## Calculated distance to the site's neighbours and density of states near the Fermi level of point defects in crystals that contain copper

Calculations with SIESTA 5.4.2 at the PBEsol level yielded the distance to the site's neighbours and density of states near the Fermi level reported below for 11 point defects in crystals that contain copper.

| crystal | crystal structure | defect | mean distance to neighbours (Å) | DOS within 0.4 eV of the Fermi level (states/eV per atom) |
|---|---|---|---|---|
| Al2CuAg | Pmm2 | 12.5% In | 2.8455 | 0.30 |
| CuAuSn2 | P3m1 | 16.7% Pb | 2.8283 | 0.33 |
| CuAu2Sn3 | Cmc2_1 | 16.7% As | 2.7723 | 0.37 |
| Al3Cu4Ru3 | Pm | 25% Pd | 2.6648 | 0.64 |
| TlCu2Te2 | I4/mmm | 10% Ni | 2.6360 | 0.37 |
| CuPd | CsCl type | 12.5% Pt | 2.6290 | 0.80 |
| Cu3Ge | P-6m2 | 16.7% Fe | 2.6063 | 0.46 |
| Zn2GaCuSe4 | R3m | 25% Al, +1% biaxial strain in the (0001) plane | 2.4857 | 0.31 |
| Sr2CuI2O2 | – | 12.5% La, sheet | 2.4413 | 0.10 |
| CuSe2 | Pnnm | 12.5% S | 2.3785 | 0.49 |
| ZnCuO2 | P3m1 | 25% Bi | 2.2562 | 0.54 |

In this set of crystals, knowing the density of states near the Fermi level gives little indication of the distance to the site's neighbours. The density of states near the Fermi level ranges from 0.10 states/eV per atom for Sr2CuI2O2 with 12.5% La to 0.80 states/eV per atom for CuPd with 12.5% Pt.